# Distance to the site's neighbours, change in volume per atom and substitution energy of boron-doped crystals

Here are 11 boron-doped crystals. The distance to the site's neighbours, change in volume per atom and substitution energy in each row come from PBEsol calculations run in the unnamed plane-wave code.

```
crystal     crystal structure                     defect  mean distance to neighbours (Å)  change in volume (%)  substitution energy (eV)
BaO2                   I4/mmm  B-doped, cell of 24 atoms                            1.287                  3.43                     3.113
LiNbO3                    R3c  B-doped, cell of 40 atoms                            2.154                 -1.41                     2.702
Ge2Sn                    P3m1  B-doped, cell of 24 atoms                            2.196                 -4.03                     1.394
Cu2ZnSnSe4                I-4  B-doped, cell of 32 atoms                            2.118                 -4.80                     1.262
TiTaC2                   R-3m  B-doped, cell of 28 atoms                            2.219                  0.66                     0.505
Hf2Ta3NbC6                 Pm  B-doped, cell of 24 atoms                            2.282                  0.74                     0.483
CdCN2                    R-3m  B-doped, cell of 64 atoms                            1.343                 -0.07                     0.260
TiTa3C4                 Pm-3m  B-doped, cell of 32 atoms                            2.219                  0.57                     0.241
GaN               zinc blende  B-doped, cell of 32 atoms                            1.646                 -3.71                     0.098
Si9C                      R3m  B-doped, cell of 40 atoms                            2.000                  0.28                    -1.023
CN                       Pnnm  B-doped, cell of 32 atoms                            1.539                  1.27                    -1.786
```

The change in volume per atom ranges from -4.80 % for B-doped Cu2ZnSnSe4 up to 3.43 % for B-doped BaO2. Between the substitution energy and the change in volume per atom there is no clear pattern here. Of the crystals here, 6 contain carbon. The change in volume per atom averages 0.57 % among them and -2.10 % among the rest. These are neutral defects. Atoms removed or added are exchanged with the pure elements.